Table of band gap, formation energy and mean nearest-neighbour distance for crystals of space group P2/c

Using PBE as implemented in Quantum ESPRESSO, the band gap, formation energy and mean nearest-neighbour distance were computed for 10 crystals of space group P2/c. The table summarizes these values. The mean atomic mass is not a result of the calculations. It follows directly from the chemical formula.

```
crystal	band gap (eV)	formation energy (eV/atom)	mean atomic mass (u)	mean nearest-neighbour distance (Å)
Hf4CN	0.0	-0.944	123.3	2.244
ScTaO4	4.1	-3.193	48.3	1.969
LaTaO4	4.0	-3.237	64.0	2.010
PdSn2Pb2	0.0	-0.170	151.6	2.863
YTaO4	4.1	-3.253	55.6	1.990
VInO4	1.6	-1.974	38.3	1.847
HfTiO4	2.9	-3.286	48.4	1.962
Mn2SO4	0.4	-0.845	29.4	1.686
LuNbO4	3.4	-3.177	55.3	1.963
Mg2SO4	1.2	-1.496	20.7	1.667
```

A larger band gap usually goes together with a lower formation energy in this table. Not every pair follows this rule. With 4.1 eV against 2.9 eV, ScTaO4 has a larger band gap than HfTiO4, but its formation energy is higher: -3.193 eV/atom compared with -3.286 eV/atom. The 3 crystals that contain tantalum have a mean band gap of 4.1 eV, compared with 1.4 eV for the others.